This table holds the minimum direct gap and electron affinity of 6 films with (11-20) faces that contain phosphorus. All values were computed in the unnamed code at the HSEsol level. The crystal structures were relaxed beforehand with PBEsol, a different method from the one used for these values.

```json
[
  {"crystal": "In2TlP3(11-20)", "crystal structure": "P3m1", "film": "6.3 Å", "minimum direct gap (eV)": 1.546, "electron affinity (eV)": 4.39},
  {"crystal": "GaAlP2(11-20)", "crystal structure": "R3m", "film": "11.6 Å", "minimum direct gap (eV)": 2.325, "electron affinity (eV)": 4.27},
  {"crystal": "Al4SbAsP2(11-20)", "crystal structure": "R3m", "film": "8.0 Å", "minimum direct gap (eV)": 1.791, "electron affinity (eV)": 4.18},
  {"crystal": "Ga5As3P2(11-20)", "crystal structure": "R3m", "film": "7.9 Å", "minimum direct gap (eV)": 2.207, "electron affinity (eV)": 3.92},
  {"crystal": "Ga4Sb2AsP(11-20)", "crystal structure": "–", "film": "8 Å, P at the surface", "minimum direct gap (eV)": 1.538, "electron affinity (eV)": 3.86},
  {"crystal": "Ga2In3As2P3(11-20)", "crystal structure": "R3m", "film": "8.2 Å", "minimum direct gap (eV)": 1.908, "electron affinity (eV)": 3.79}
]
```

In this table the electron affinity and the minimum direct gap show no clear relation. The electron affinity ranges from 3.79 eV for Ga2In3As2P3(11-20) up to 4.39 eV for In2TlP3(11-20).